Table of band gap, refractive index and static permittivity for crystals of space group Pbam

The following 7 crystals of space group Pbam were calculated with PBEsol in VASP, and the table gives their band gap, refractive index and static permittivity. PBEsol generally gives band gaps below the measured ones.

```
crystal   band gap (eV)  long-wavelength refractive index  static relative permittivity
Cs2HgS2            2.23                              1.99                           7.5
Ba2PbO4            1.20                              2.24                          17.3
Ta2O5              2.94                              2.00                          12.5
Cs2HgSe2           1.86                              2.07                           7.5
Zn2SiO4            2.30                              2.05                          16.3
Sr2PbO4            1.47                              2.17                          14.0
Ca2PbO4            1.54                              2.17                          14.3
```

The band gap and the refractive index broadly move in opposite directions: a larger band gap usually comes with a lower refractive index. Ta2O5 and Cs2HgS2 do not follow this tendency. Ta2O5 has the larger band gap (2.94 eV against 2.23 eV), but its refractive index (2.00) is higher than that of Cs2HgS2 (1.99).

Along Ca2PbO4 1.54 eV, Sr2PbO4 1.47 eV, Ba2PbO4 1.20 eV, the band gap drops from one member to the next. In this table the band gap is largest for Ta2O5 and smallest for Ba2PbO4, with values of 2.94 eV and 1.20 eV. The mean band gap is 1.40 eV over the 3 crystals that contain lead and 2.33 eV over all other entries.